## Table of maximum atomic spin moment and gap between filled and empty levels for point defects in crystals that contain hafnium

For 13 point defects in crystals that contain hafnium we calculated maximum atomic spin moment and gap between filled and empty levels with LDA, using VASP, and collected the results in the table. The geometries were taken from an earlier relaxation with PBEsol.

| crystal | crystal structure | defect | max. spin moment of an atom (μB) | gap between filled and empty levels (eV) |
|---|---|---|---|---|
| Hf2SiGeO8 | I-4 | Hf vacancy (site 2 of 2), cell of 23 atoms | 0.00 | 0.00 |
| HfTiO4 | P2/c | 25% Bi | 0.18 | 0.00 |
| ZrHfO4 | P-4m2 | Hf vacancy, cell of 23 atoms | 0.53 | 0.00 |
| HfGeO4 | Cmmm | Hf vacancy, cell of 23 atoms | 0.00 | 0.00 |
| HfSeS | – | Se vacancy (site 1 of 3), sheet, cell of 26 atoms | 0.00 | 0.00 |
| ZrHf3O8 | P-4m2 | Hf vacancy (site 2 of 2), cell of 47 atoms | 0.50 | 0.02 |
| ZrHfN2Cl2 | – | Hf vacancy, sheet, cell of 23 atoms | 0.28 | 0.09 |
| HfSiO4 | P-6m2 | N-doped, cell of 36 atoms | 0.51 | 0.10 |
| HfTi3O8 | Cm | N-doped, cell of 36 atoms | 0.41 | 0.20 |
| ThHfSi2O8 | I-4m2 | P-doped, cell of 36 atoms | 0.30 | 0.39 |
| ZrHfSi2O8 | C2/m | Si vacancy, cell of 35 atoms | 0.55 | 0.42 |
| ZrHfSiGeO8 | I-4 | Nb-doped, cell of 48 atoms | 0.71 | 0.66 |
| HfSi3O8 | C2/m | 6.25% N | 0.55 | 0.74 |

Of the crystals in the table, 5 contain zirconium. Their mean maximum atomic spin moment is 0.51 μB, and that of the others is 0.24 μB. Crystals with a larger gap between filled and empty levels mostly have a larger maximum atomic spin moment as well. An exception appears with the Hf vacancy in ZrHfN2Cl2 (gap between filled and empty levels 0.09 eV, maximum atomic spin moment 0.28 μB) and the Hf vacancy in ZrHfO4 (gap between filled and empty levels 0.00 eV, maximum atomic spin moment 0.53 μB): the crystal with the larger gap between filled and empty levels, the Hf vacancy in ZrHfN2Cl2, has the smaller maximum atomic spin moment. Another case that does not fit is P-doped ThHfSi2O8 compared with the Hf vacancy in ZrHf3O8. With 0.39 eV, P-doped ThHfSi2O8 has a larger gap between filled and empty levels than the Hf vacancy in ZrHf3O8 with 0.02 eV, and still the maximum atomic spin moment of P-doped ThHfSi2O8 (0.30 μB) is smaller than that of the Hf vacancy in ZrHf3O8 (0.50 μB).